**Mean nearest-neighbour distance, density and density of states near the Fermi level of crystals that contain phosphorus**

The table lists mean nearest-neighbour distance, density and density of states near the Fermi level for 16 crystals that contain phosphorus, calculated with PBE in the unnamed plane-wave code.

```
crystal	structure	mean nearest-neighbour distance (Å)	density (g/cm³)	DOS within 0.2 eV of the Fermi level (states/eV per atom)
Ni3Ru3P4	Pmm2	2.256	7.673	0.52
WP	wurtzite	2.401	10.868	0.66
FeMoPbP	Pm	2.416	9.716	0.54
NiPb3P4	I-42m	2.387	6.387	0.29
Ti2Pb2P3Cl3	P-6m2	2.642	5.530	0.39
Hg2PBr	R-3m	2.832	8.501	0.33
GaIn2SbP2	I4mm	2.653	5.844	0.54
NbPS	Immm	2.479	5.277	0.61
NbP	WC type	2.547	6.410	0.27
AlBP2	C2/m	2.022	2.608	0.05
YCdPt2P	P4/nmm	2.663	10.450	0.48
CaMgZr2P4	P4/mmm	2.692	3.901	0.26
In2BSb2P	P3m1	2.458	5.312	0.14
Sr4Al2PN	Amm2	2.777	3.180	0.47
GdYP2	R-3m	2.847	5.521	0.10
Mg6Zn2PN	P4/mmm	2.414	2.719	0.38
```

At 2.847 Å, the mean nearest-neighbour distance of GdYP2 is the largest mean nearest-neighbour distance in the table. At 2.022 Å, that of AlBP2 is the smallest mean nearest-neighbour distance. The density of states near the Fermi level does not follow the mean nearest-neighbour distance in any clear way here.